Calculated band gap and mean nearest-neighbour distance of films that contain selenium

Calculated values of band gap and mean nearest-neighbour distance for 9 films that contain selenium follow. Method: PBEsol. Program: unnamed code.

| crystal | crystal structure | film | band gap (eV) | mean nearest-neighbour distance (Å) |
|---|---|---|---|---|
| Zn5TeSe2S2(100) | Imm2 | 4.0 Å | 1.84 | 2.32 |
| GeSe2(110) | Pa-3 | 7.2 Å | 0.00 | 2.43 |
| TaNbSe8(100) | P422 | 5.9 Å | 0.00 | 2.44 |
| Co2W2SeC(100) | Pmn2_1 | 3.8 Å | 0.00 | 2.04 |
| HfGeSe(100) | P4/nmm | 14.7 Å | 0.00 | 2.68 |
| Te3Se2(100) | – | 11 Å, Se at the surface | 0.00 | 2.81 |
| Lu2Se3(010) | Immm | 5.5 Å | 1.78 | 2.68 |
| PdSe2(010) | Pa-3 | 6.0 Å | 0.00 | 2.46 |
| Pb4TeSe2S(110) | P4mm | 12.3 Å | 0.71 | 2.84 |

No clear relation between the band gap and the mean nearest-neighbour distance is seen in this table. Range of the mean nearest-neighbour distance: from 2.04 Å for Co2W2SeC(100) to 2.84 Å for Pb4TeSe2S(110).